Survey of films with (110) faces that contain tellurium with respect to minimum direct gap and ionisation energy

The table below lists the minimum direct gap and ionisation energy of 16 films with (110) faces that contain tellurium, calculated with HSE06@PBE in GPAW. The geometries were taken from an earlier relaxation carried out with PBEsol.

```
crystal           crystal structure                     film  minimum direct gap (eV)  ionisation energy (eV)
MgCdTe2(110)                  I-42d                    9.1 Å                     2.73                    6.03
GaAgTe2(110)                  I-42d                    4.4 Å                     2.64                    6.02
Cd2TeS(110)                       –    9 Å, S at the surface                     1.69                    5.95
ZnTe(110)               zinc blende                    6.4 Å                     2.69                    5.69
ZnCdTe2(110)                  I-42d                    6.7 Å                     2.40                    5.68
BeTe(110)                         –  12 Å, Te at the surface                     2.86                    5.59
Zn3TeSe2(110)                     –  12 Å, Te at the surface                     2.27                    5.58
Be3Te2Se(110)                     –  12 Å, Se at the surface                     2.79                    5.57
MgTe(110)                         –  12 Å, Te at the surface                     1.24                    5.16
HfGeTe4(110)                 Cmc2_1                    7.7 Å                     1.23                    5.13
Pb5Te2Se3(110)                 C2/m                    8.3 Å                     1.44                    5.00
PbTe(110)                 rock salt                    4.6 Å                     1.67                    4.85
Ge2SnPb3Te6(110)                  –  10 Å, Ge at the surface                     0.74                    4.64
BaTe(110)                         –  10 Å, Ba at the surface                     2.48                    4.49
Pb5TeS4(110)                   I4/m                    6.7 Å                     1.30                    4.48
GeSnTeSe(110)                  P4mm                   11.8 Å                     0.88                    4.41
```

- In general, the ionisation energy is higher where the minimum direct gap is larger, with some exceptions.
- The tendency does not hold for Be3Te2Se(110) and Cd2TeS(110): with 2.79 eV the minimum direct gap of Be3Te2Se(110) is larger than the 1.69 eV of Cd2TeS(110), while the ionisation energy of Be3Te2Se(110), 5.57 eV, is lower than that of Cd2TeS(110), 5.95 eV.
- The largest minimum direct gap in the table belongs to BeTe(110) (2.86 eV), the smallest to Ge2SnPb3Te6(110) (0.74 eV).
- For the 3 crystals that contain germanium, the minimum direct gap averages 0.95 eV. The corresponding figure for the other crystals is 2.17 eV.